**Crystals that contain antimony compared by volume per atom, shear modulus and maximum zone-centre phonon frequency without LO shift**

Below are calculated values of volume per atom, shear modulus and maximum zone-centre phonon frequency without LO shift for 9 crystals that contain antimony. The calculations used PET-MAD-S 1.6 in UPET.

| crystal | structure | volume per atom (Å³) | shear modulus (GPa) | max. phonon at Γ, no LO shift (cm⁻¹) |
|---|---|---|---|---|
| Sr4AlSbO8 | C2/m | 13.6 | 76.6 | 797.27 |
| Al2GaSbAs2 | I-4m2 | 25.0 | 34.9 | 360.66 |
| Cd2Si2Sb3P | C2 | 27.7 | 26.3 | 430.55 |
| GaIn2Sb2As | P3m1 | 30.8 | 25.0 | 241.88 |
| Al3In3Sb5As | P3m1 | 31.0 | 24.2 | 326.29 |
| MgZn3Sb2S | P4/mmm | 23.8 | 20.8 | 292.50 |
| Au4Pb2SbP3 | Cm | 23.5 | 19.3 | 447.35 |
| Ga3In2AuSb6 | P3m1 | 30.9 | 18.8 | 215.41 |
| K2BiSbTe4 | C2/m | 36.7 | 13.7 | 136.51 |

- The volume per atom tends to fall as the maximum zone-centre phonon frequency without LO shift rises. Some crystals do not follow this.
- Cd2Si2Sb3P has a higher maximum zone-centre phonon frequency without LO shift than MgZn3Sb2S, at 430.55 cm⁻¹ against 292.50 cm⁻¹. Yet its volume per atom is larger, at 27.7 Å³ against 23.8 Å³.
- Likewise, Al3In3Sb5As has a higher maximum zone-centre phonon frequency without LO shift than GaIn2Sb2As, at 326.29 cm⁻¹ compared with 241.88 cm⁻¹. Its volume per atom of 31.0 Å³ is nevertheless larger than the 30.8 Å³ of GaIn2Sb2As.
- Split the table into the 3 crystals that contain indium and the rest. The mean volume per atom is 30.9 Å³ for the first group and 25.1 Å³ for the second.